## Crystals that contain lithium: calculated minimum direct gap, volume per atom and maximum zone-centre phonon frequency without LO shift

Below are 8 crystals that contain lithium. For each one, CP2K 2026.2 calculations at the rev-vdW-DF2 level give the minimum direct gap, volume per atom and maximum zone-centre phonon frequency without LO shift shown.

\begin{tabular}{lrrr}
\hline
crystal & minimum direct gap (eV) & volume per atom (Å³) & max. phonon at Γ, no LO shift (cm⁻¹) \\
\hline
Li3N (ReO3 type) & 1.68 & 14.7 & 669.56 \\
LiGaS2 (I-42d) & 2.75 & 20.2 & 393.50 \\
BaLiP (P-6m2) & 0.62 & 25.2 & 375.14 \\
RbLiSe (P4/nmm) & 2.24 & 26.8 & 369.81 \\
BaLiAs (P-6m2) & 0.52 & 27.1 & 352.45 \\
KLiTe (P6\_3/mmc) & 2.18 & 30.5 & 340.96 \\
BaLiSb (P-6m2) & 0.61 & 32.0 & 339.72 \\
BaLiBi (P-6m2) & 0.35 & 34.1 & 326.77 \\
\hline
\end{tabular}

- BaLiBi has the largest volume per atom in the table, 34.1 Å³, and Li3N has the smallest, 14.7 Å³.
- If you rank the crystals by volume per atom and then by maximum zone-centre phonon frequency without LO shift, the second list is the first one turned upside down.
- The series BaLiP 25.2 Å³, BaLiAs 27.1 Å³, BaLiSb 32.0 Å³, BaLiBi 34.1 Å³ replaces one element by the next one down its group. The volume per atom grows at each step.
- If you average the volume per atom over the 4 crystals that contain barium, you get 29.6 Å³. For the remaining crystals you get 23.1 Å³.